## Computed density of states near the Fermi level and degree of spin polarisation near the Fermi level for a set of crystals of two elements

For 13 crystals of two elements, the density of states near the Fermi level and degree of spin polarisation near the Fermi level were calculated with r2SCAN in GPAW. The results follow. All structures had been relaxed with PBE before these calculations.

\begin{tabular}{lrr}
\hline
crystal & DOS within 0.2 eV of the Fermi level (states/eV per atom) & degree of spin polarisation (\%) \\
\hline
FeNi (CsCl type) & 1.298 & 78 \\
FePd (CsCl type) & 1.106 & 72 \\
FePt (CsCl type) & 1.122 & 72 \\
NiPt (WC type) & 1.249 & 72 \\
ScNi5 (P6/mmm) & 0.747 & 53 \\
CoAg (WC type) & 0.503 & 48 \\
FeGe (P2\_13) & 0.763 & 38 \\
Fe2As (P4/nmm) & 0.663 & 34 \\
FeSn2 (P4/mmm) & 0.241 & 30 \\
RuMo (CsCl type) & 1.189 & 28 \\
Fe2Sb (P4/nmm) & 0.448 & 20 \\
ZrFe2 (cubic Laves) & 0.554 & 5 \\
FeGe (P6/mmm) & 0.539 & 2 \\
\hline
\end{tabular}

A higher density of states near the Fermi level generally goes with a higher degree of spin polarisation near the Fermi level. RuMo and ScNi5 depart from this. RuMo has the higher density of states near the Fermi level (1.189 states/eV per atom against 0.747 states/eV per atom), yet its degree of spin polarisation near the Fermi level is lower (28 % against 53 %).

ZrFe2 and FeSn2 form a further exception. Although ZrFe2 has a higher density of states near the Fermi level (0.554 states/eV per atom, compared with 0.241 states/eV per atom for FeSn2), its degree of spin polarisation near the Fermi level is lower: 5 %, compared with 30 %. For the 3 entries that contain nickel, the mean degree of spin polarisation near the Fermi level comes to 68 %. For the rest it is 35 %.